We calculated the formation energy and mean nearest-neighbour distance of 12 crystals that contain cadmium with LDA, using Quantum ESPRESSO, and collected the results in the table below. It should be kept in mind that such calculations did not determine whether each of these crystals can be made, as some are purely hypothetical.

| crystal | structure | formation energy (eV/atom) | mean nearest-neighbour distance (Å) |
|---|---|---|---|
| Cd2HgCl6 | Immm | −0.9610 | 2.53 |
| MgCdNi4O8 | F-43m | −1.3458 | 1.94 |
| In2Cd3SiO8 | Cm | −1.6613 | 1.99 |
| MnCdTe2 | P-3m1 | 0.0417 | 2.83 |
| Cd4HgRh2Si | R3m | −0.0497 | 2.62 |
| Ti2Cd | I4/mmm | −0.1176 | 2.77 |
| LiCdPtSn | F-43m | −0.5167 | 2.78 |
| Cd5Te4S | R3m | −0.3784 | 2.69 |
| ZnCdSe2 | P3m1 | −0.5662 | 2.46 |
| CdP2O6 | P-31m | −2.2373 | 1.76 |
| Zn3CdO4 | Pm-3m | −1.3926 | 2.18 |
| Li2CdPb | Heusler | −0.3284 | 2.86 |

The calculations placed Li2CdPb at the top of the range in mean nearest-neighbour distance, with 2.86 Å, and CdP2O6 at the bottom, with 1.76 Å. In general, a higher formation energy went together with a larger mean nearest-neighbour distance, although not in every case. One deviation concerned Cd4HgRh2Si and LiCdPtSn. Although Cd4HgRh2Si had the higher formation energy, with −0.0497 eV/atom against −0.5167 eV/atom, its mean nearest-neighbour distance (2.62 Å) was smaller than that of LiCdPtSn (2.78 Å).